### Crystals that contain magnesium: minimum direct gaps

We calculated the minimum direct gaps of 13 crystals that contain magnesium with PBE, using FLEUR. The results are given in the table. The structures used here had been relaxed with PBEsol. The mean atomic mass needs no calculation. It follows from the formula.

```
crystal               minimum direct gap (eV)  mean atomic mass (u)
MgZnHg2S4 (Pmm2)                        0.689                    77
MgCdTe2 (R3m)                           1.381                    98
Mg2ZnCdS4 (R-3m)                        1.550                    44
MgZnTe2 (P-4m2)                         1.627                    86
Mg2ZnCdO4 (R-3m)                        1.852                    36
Mg2Si (antifluorite)                    1.956                    26
MgZnO2 (P-6m2)                          2.056                    30
Mg3Zn2O5 (Immm)                         3.045                    28
Mg3HgF8 (Pmmm)                          3.103                    35
MgZnO2 (I4_1/amd)                       3.181                    30
Mg3Zn2O5 (I4/mmm)                       3.225                    28
MgO (wurtzite)                          3.496                    20
Mg3ZnO4 (I4/mmm)                        3.688                    25
```

Mg3ZnO4 has the largest minimum direct gap, at 3.688 eV, and MgZnHg2S4 the smallest, at 0.689 eV. In general, a larger minimum direct gap goes with a lower mean atomic mass, with some exceptions. MgZnO2 (I4_1/amd) and Mg2Si go against this tendency. The minimum direct gap of MgZnO2 (I4_1/amd) is larger (3.181 eV against 1.956 eV), yet its mean atomic mass is higher (30 u against 26 u). The 7 crystals that contain oxygen have a mean minimum direct gap of 2.935 eV. The others have a mean of 1.718 eV.